The table below listed the density and mean nearest-neighbour distance of 9 crystals of space group Cmmm that contain sulfur, all calculated with PBEsol in CP2K.

```
crystal,density (g/cm³),mean nearest-neighbour distance (Å)
Mg7ZnS8,2.9,2.58
W2MoS9,3.8,2.32
NbInS4,4.2,2.45
Ge3SnS4,4.6,2.72
NaLiTa2S6,4.9,2.49
Zr3HfS8,5.0,2.62
HfSnS4,5.1,2.51
Ta2S5,5.2,2.37
Ta3WS8,7.1,2.39
```

In this set, the mean nearest-neighbour distance ranged from 2.32 Å for W2MoS9 to 2.72 Å for Ge3SnS4. Knowing the mean nearest-neighbour distance of a crystal in this set did not tell us much about its density.